Results of a calculation of minimum direct gaps for crystals of three elements

The following table gives calculated values of minimum direct gaps for 10 crystals of three elements. The calculations were carried out in VASP 6.6.1 at the r2SCAN level. As a preliminary step, the crystal structures had been relaxed with PBEsol, and these structures were then used unchanged. The column giving the mean atomic mass is determined by the formula of each crystal rather than by the calculations.

| crystal | minimum direct gap (eV) | mean atomic mass (u) |
|---|---|---|
| Cs2SnI6 (Fm-3m) | 0.23 | 127.3 |
| Al2BAs3 (I-4m2) | 1.13 | 48.3 |
| Zr3Si3N8 (Pm) | 2.32 | 33.6 |
| Mg5TeS4 (R3m) | 1.76 | 37.7 |
| GaBP2 (R3m) | 1.52 | 35.6 |
| SrCaSn (Pnma) | 0.52 | 82.1 |
| SrCaSi (Pnma) | 0.67 | 51.9 |
| HfSiC2 (P6_3mc) | 1.38 | 57.6 |
| AlAgS2 (I-42d) | 2.48 | 49.7 |
| AgBiS2 (R-3m) | 1.46 | 95.2 |

A general tendency emerges from the data, in that a smaller minimum direct gap is usually found in crystals with a higher mean atomic mass. One pair that departs from this trend is AlAgS2 and GaBP2. Although the mean atomic mass of AlAgS2 is higher (49.7 u compared with 35.6 u), its minimum direct gap of 2.48 eV is larger than the 1.52 eV found for GaBP2. The minimum direct gap spans a range from 0.23 eV for Cs2SnI6 up to 2.48 eV for AlAgS2. The 3 crystals that contain sulfur have a mean minimum direct gap of 1.90 eV, while the remaining crystals average 1.11 eV.